# Crystals of space group P4mm: minimum direct gaps

This brief covers 6 crystals of space group P4mm. The minimum direct gaps in the table come from my PBE+D3 calculations in GPAW. All calculations start from structures relaxed with PBE+D3(BJ). I took the mean atomic mass from the formula, not from the calculations.

| crystal | mean atomic mass (u) | minimum direct gap (eV) |
|---|---|---|
| CdPb3O4 | 99.8 | 1.62 |
| CdSn3O4 | 66.6 | 1.20 |
| MgSn5O6 | 59.5 | 1.54 |
| ZnSnO2 | 54.0 | 1.78 |
| Ca2SnPbF8 | 46.5 | 3.34 |
| Ca2CdSnF8 | 38.6 | 3.28 |

- Crystals with a larger minimum direct gap mostly have a lower mean atomic mass, though not in every case.
- CdPb3O4 and CdSn3O4 do not fit the tendency. With 1.62 eV against 1.20 eV, CdPb3O4 has the larger minimum direct gap, while its mean atomic mass of 99.8 u is higher than the 66.6 u of CdSn3O4.
- I find the largest minimum direct gap for Ca2SnPbF8 (3.34 eV) and the smallest for CdSn3O4 (1.20 eV).